### Results for films that contain selenium: band gap, density of states near the Fermi level and surface energy

In the table, calculated values of the band gap, density of states near the Fermi level and surface energy are given for 7 films that contain selenium. The calculations were performed with GPAW 26.7.0 at the PBEsol level.

```
crystal         crystal structure    film  band gap (eV)  DOS within 0.2 eV of the Fermi level (states/eV per atom)  surface energy (J/m²)
Cu2SeBr(11-20)                R3m   5.8 Å           0.00                                                       1.01                  0.345
TiSe(100)                    Pnma  12.8 Å           0.00                                                       0.96                  1.752
Ti2SeS(100)                  Imm2   4.9 Å           0.00                                                       0.88                  1.481
Ti2GaSeS2(100)                 C2   3.5 Å           0.00                                                       0.77                  0.768
NiCuSe2S2(110)               P2/m  11.6 Å           0.00                                                       0.58                  0.301
NiTeSe(11-20)                P3m1   9.3 Å           0.00                                                       0.51                  0.780
TaInSe2(11-20)              P-6m2   6.8 Å           0.00                                                       0.44                  0.946
```

Of all entries, TiSe(100) has the highest surface energy and NiCuSe2S2(110) the lowest, with 1.752 J/m² and 0.301 J/m² respectively. No clear relation between the density of states near the Fermi level and the surface energy is apparent in this table. Averaged over the 3 crystals that contain titanium, the surface energy is 1.334 J/m². For the remaining crystals, the average is 0.593 J/m².